## Crystals of space group Cmmm: mean nearest-neighbour distance and minimum optical phonon frequency

Below you will find 9 crystals of space group Cmmm with their mean nearest-neighbour distance and minimum optical phonon frequency, all of them computed with MACE-MPA-0 in MACE 0.3.16.

| crystal | mean nearest-neighbour distance (Å) | min. optical phonon at Γ (cm⁻¹) |
|---|---|---|
| TaNb | 2.84 | 103 |
| HfNb3O8 | 2.05 | 75 |
| HfNb3S8 | 2.45 | 60 |
| HfNb3Se8 | 2.56 | 12 |
| InSbTe2O2 | 2.50 | -60 |
| Ba2CaHf3O9 | 2.25 | -130 |
| BaCu3O4 | 2.06 | 100 |
| TaRu3O8 | 1.99 | 84 |
| MgNiF4 | 2.01 | 83 |

The lowest minimum optical phonon frequency belongs to Ba2CaHf3O9, at -130 cm⁻¹. The highest belongs to TaNb, at 103 cm⁻¹. In this table, the minimum optical phonon frequency and the mean nearest-neighbour distance are not related in any clear way.

In the phonon table, a negative frequency stands for an imaginary one. It means the structure is not stable in this form.